## Computed maximum atomic spin moment and mean nearest-neighbour distance for crystals of space group Pmm2 that contain gold

Calculations with PBE in VASP were carried out for 10 crystals of space group Pmm2 that contain gold. The resulting maximum atomic spin moment and mean nearest-neighbour distance are summarized in the table.

| crystal | max. spin moment of an atom (μB) | mean nearest-neighbour distance (Å) |
|---|---|---|
| CuAuPtRu | 0.505 | 2.685 |
| Ni2AuPd | 0.700 | 2.643 |
| CoAgAu2 | 1.833 | 2.783 |
| CoAg2Au | 1.849 | 2.798 |
| CoCuAuPt | 1.934 | 2.636 |
| ZnFeNiAu | 2.791 | 2.605 |
| MnFe2Au | 3.440 | 2.563 |
| MnCo2Au | 3.456 | 2.519 |
| MnAuIr2 | 3.478 | 2.657 |
| MnNi2Au | 3.584 | 2.519 |

A similar mean nearest-neighbour distance does not imply a similar maximum atomic spin moment, as shown by Ni2AuPd (2.643 Å, 0.700 μB) and CoCuAuPt (2.636 Å, 1.934 μB). An inverse relation between mean nearest-neighbour distance and maximum atomic spin moment is seen: the crystals with a larger mean nearest-neighbour distance mostly show a smaller maximum atomic spin moment. One deviation is seen for MnAuIr2 compared with ZnFeNiAu: the mean nearest-neighbour distance is larger for MnAuIr2 (2.657 Å) than for ZnFeNiAu (2.605 Å), whereas the maximum atomic spin moment of MnAuIr2 (3.478 μB) is larger than that of ZnFeNiAu (2.791 μB). In the comparison of CoAg2Au with CuAuPtRu, a similar deviation is observed. The larger mean nearest-neighbour distance is found for CoAg2Au, with 2.798 Å against 2.685 Å, while the maximum atomic spin moment of CoAg2Au, 1.849 μB, is larger than the 0.505 μB calculated for CuAuPtRu.